The table lists the effective hole mass, effective electron mass and formation energy of 9 crystals that contain aluminium, calculated with PBEsol in VASP. Mean atomic masses are obtained from the formulas, independently of any calculation.

| crystal | structure | mean atomic mass (u) | hole mass (mₑ) | electron mass (mₑ) | formation energy (eV/atom) |
|---|---|---|---|---|---|
| Al2Ga3As2P3 | R3m | 51 | 0.2 | 0.347 | −0.418 |
| LaAlSe3 | P6_3/mmc | 81 | 0.5 | 0.250 | −1.272 |
| Al5In2Sb3AsP3 | Cm | 64 | 0.3 | 0.444 | −0.251 |
| AlGa2N3 | Immm | 35 | 0.6 | 0.288 | −0.574 |
| Al3In4As7 | C2 | 76 | 0.1 | 0.041 | −0.291 |
| Li2AlBS4 | I-4 | 22 | 0.6 | 0.438 | −1.042 |
| YSc2Al2N5 | R-3m | 30 | 0.4 | 0.296 | −1.633 |
| SrTiAl2O6 | I-42m | 29 | 1.0 | 1.320 | −2.935 |
| Al2InAs3 | Cm | 66 | 0.2 | 0.077 | −0.341 |

Highest value of formation energy: Al5In2Sb3AsP3, −0.251 eV/atom. Lowest value: SrTiAl2O6, −2.935 eV/atom. A higher formation energy generally goes with a smaller effective hole mass.

AlGa2N3 and YSc2Al2N5 run against this tendency. AlGa2N3 has the higher formation energy, −0.574 eV/atom against −1.633 eV/atom, but its effective hole mass, 0.6 mₑ, is larger than the 0.4 mₑ of YSc2Al2N5. Averaged over the 4 crystals that contain arsenic, the formation energy is −0.325 eV/atom. Averaged over the others, it is −1.491 eV/atom.